Calculated density, mean nearest-neighbour distance and Grüneisen parameter of crystals that contain copper

Here we look at 19 crystals that contain copper. Their density, mean nearest-neighbour distance and Grüneisen parameter, as listed below, are results of calculations with PBEsol, performed in VASP. Only the mean atomic mass is not a calculated quantity here, as it follows from the formula.

```
crystal       structure  mean atomic mass (u)  density (g/cm³)  mean nearest-neighbour distance (Å)  Grüneisen parameter at 300 K
Al2CuAgS4           I-4                 44.20              3.8                                2.295                          0.75
GaInCu2Se4          I-4                 78.44              5.7                                2.423                          0.85
Al2NiCu           P-6m2                 44.05              5.7                                2.478                          1.92
TlCu2S2          I4/mmm                 79.12              7.2                                2.508                          1.91
CaCu2Si2           Fmmm                 44.67              4.7                                2.509                          1.62
CaCu2Si2         I4/mmm                 44.67              4.7                                2.510                          1.63
LiCu             P4/mmm                 35.24              4.7                                2.512                          1.43
LiCu3        Cu3Au type                 49.39              7.2                                2.530                          1.76
SrCaCu4Si4         Cmmm                 49.42              5.0                                2.535                          1.62
Li2CuGe           F-43m                 37.51              4.9                                2.548                          1.58
Cu2Au       cubic Laves                108.02             13.6                                2.551                          2.86
TiZnCu2         Heusler                 60.08              7.7                                2.559                          1.86
GaCuTe2           I-42d                 97.12              6.0                                2.568                          0.93
AlCuTe2           I-42d                 86.43              5.3                                2.574                          0.83
HfAlCu2         Heusler                 83.14              9.6                                2.656                          1.76
MgCuPdSn          F-43m                 78.25              8.1                                2.756                          2.90
Sc4Cu3Ag          Im-3m                 59.79              5.7                                2.825                          1.72
YInCu2          Heusler                 82.70              7.9                                2.832                          1.99
Y2CuIr           P4/mmm                108.39              9.2                                2.944                          1.70
```

Of the crystals in the table, MgCuPdSn has the largest Grüneisen parameter, 2.90, and Al2CuAgS4 has the smallest, 0.75. In most cases, a crystal whose density is higher also has a Grüneisen parameter that is larger. The tendency does not hold for every pair. Compare GaInCu2Se4 and CaCu2Si2 (I4/mmm): GaInCu2Se4 has the higher density (5.7 g/cm³ against 4.7 g/cm³), while its Grüneisen parameter is smaller (0.85 against 1.63). Another exception is found when Y2CuIr is compared with Al2NiCu. The density of Y2CuIr is higher, at 9.2 g/cm³ compared with 5.7 g/cm³ for Al2NiCu, but its Grüneisen parameter of 1.70 is smaller than the value of 1.92 for Al2NiCu.